Calculated formation energies for crystals that contain carbon

The table below lists the formation energies of 9 crystals that contain carbon, calculated with PBEsol in VASP. Unlike the other columns, the mean atomic mass is not computed but simply read off from the formula.

```
crystal    structure  formation energy (eV/atom)  mean atomic mass (u)
Ta5C3       P6_3/mcm                      0.0505                   118
Ru4SiC3           R3                      0.4008                    59
Ta5AlC6        P-3m1                     -0.5092                    84
ScTaC2         Fd-3m                     -0.7525                    62
Ti4C3N         Pm-3m                     -1.2117                    30
Ti2Mo2CN3        R3m                     -1.0098                    43
Si11Ge3C2         Cm                      0.2086                    34
GaNi3C         Pm-3m                     -0.1342                    52
GeC            I-4m2                      0.8649                    42
```

Looking at the formation energy, Ti4C3N is at the low end of the table with -1.2117 eV/atom and GeC at the high end with 0.8649 eV/atom. Sorting the crystals by mean atomic mass does not bring any clear order into the formation energy.